**Crystals that contain iron: calculated degree of spin polarisation near the Fermi level, density of states near the Fermi level and net spin moment per atom**

For 6 crystals that contain iron, we calculated the degree of spin polarisation near the Fermi level, density of states near the Fermi level and net spin moment per atom with LDA, using SIESTA, and collect the results in the following table. Before these calculations, the structures were relaxed with a different method, PBE. The column with the mean atomic mass contains no calculated values. These follow from the formula of each crystal.

```
crystal   structure  degree of spin polarisation (%)  DOS within 0.2 eV of the Fermi level (states/eV per atom)  net moment per atom (μB)  mean atomic mass (u)
Fe3Co          Cmmm                               16                                                      0.855                     2.279                 56.62
Mn3Fe2O5       R-3m                                5                                                      0.705                     2.147                 35.65
Fe4Co3Pt       Cmmm                               72                                                      1.110                     2.115                 74.41
Fe3Co2Pd     P4/mmm                               58                                                      0.734                     2.000                 65.30
FePd         P4/mmm                               63                                                      0.722                     1.647                 81.13
FePd3B2        Fmm2                               44                                                      0.704                     0.416                 66.12
```

Of all entries, Fe3Co shows the largest net spin moment per atom, at 2.279 μB, while FePd3B2 shows the smallest net spin moment per atom, at 0.416 μB. In most cases, a higher mean atomic mass goes together with a smaller net spin moment per atom. A comparison of Fe3Co with Mn3Fe2O5 runs against this tendency: Fe3Co has a higher mean atomic mass (56.62 u against 35.65 u), and yet its net spin moment per atom, 2.279 μB, is larger than the 2.147 μB of Mn3Fe2O5. The mean atomic mass hardly distinguishes Fe3Co2Pd (65.30 u) from FePd3B2 (66.12 u), but the net spin moment per atom does: 2.000 μB against 0.416 μB.